### Substitution energy and distance to the site's neighbours for a set of point defects in crystals that contain germanium

The table lists the substitution energy and distance to the site's neighbours of 10 point defects in crystals that contain germanium. All values were calculated with PBEsol in the unnamed code.

| crystal | crystal structure | defect | substitution energy (eV) | mean distance to neighbours (Å) |
|---|---|---|---|---|
| Ge | P6_3/mmc | H-doped, cell of 48 atoms | 1.83 | 2.3524 |
| Hf3Ge3N8 | Imm2 | C-doped, cell of 28 atoms | 3.54 | 2.1403 |
| WSiGe | C2/m | Sb-doped, cell of 36 atoms | 1.48 | 2.7458 |
| Zn2GeSnAs4 | I-4 | Si-doped, cell of 40 atoms | −0.06 | 2.3853 |
| Sc4Ge3 | I-43d | Si-doped, cell of 28 atoms | 0.29 | 2.8194 |
| Ni2Pt2SiGe3 | Pm | Zn-doped, cell of 32 atoms | 1.83 | 2.6227 |
| ZnCu2GeSe4 | I-42m | P-doped, cell of 32 atoms | 0.63 | 2.2601 |
| SiGe3O8 | C2 | Al-doped, cell of 24 atoms | −0.76 | 1.7520 |
| GeTe | R3m | Re-doped, cell of 54 atoms | 2.79 | 2.7172 |
| SiGe6Sn | P3m1 | Al-doped, cell of 32 atoms | −0.19 | 2.4607 |

The substitution energy ranges from −0.76 eV for Al-doped SiGe3O8 to 3.54 eV for C-doped Hf3Ge3N8. In this set, the substitution energy does not follow the distance to the site's neighbours in any clear way. The distance to the site's neighbours hardly separates H-doped Ge (2.3524 Å) from Si-doped Zn2GeSnAs4 (2.3853 Å). The substitution energy does, with 1.83 eV against −0.06 eV.

The defects are neutral. Their energies are for atoms exchanged with the pure elements.